Crystals that contain tantalum: calculated effective hole mass, volume per atom and density

Using PBEsol in GPAW, we calculated the effective hole mass, volume per atom and density of 6 crystals that contain tantalum, which the table below summarizes.

| crystal | hole mass (mₑ) | volume per atom (Å³) | density (g/cm³) |
|---|---|---|---|
| Mg4Ta2S9 (P-3c1) | 0.6 | 19.7 | 4.2 |
| Ba2TaBiS6 (Fm-3m) | 0.6 | 26.0 | 5.5 |
| TaNbCu6Se8 (P-42m) | 0.6 | 22.0 | 6.1 |
| TaCu3SeS3 (R3m) | 0.7 | 20.6 | 5.5 |
| TaInC2 (P6_3mc) | 1.1 | 15.0 | 8.8 |
| Ta2O5 (Cmmm) | 2.2 | 13.8 | 7.6 |

The effective hole mass mostly increases together with the density. Compared with TaCu3SeS3, TaNbCu6Se8 has a higher density (6.1 g/cm³ against 5.5 g/cm³) but a smaller effective hole mass (0.6 mₑ against 0.7 mₑ), contrary to the trend. The density is highest for TaInC2 (8.8 g/cm³) and lowest for Mg4Ta2S9 (4.2 g/cm³). Some of these crystals exist only on paper, and calculations of this kind cannot show whether all of them can be made.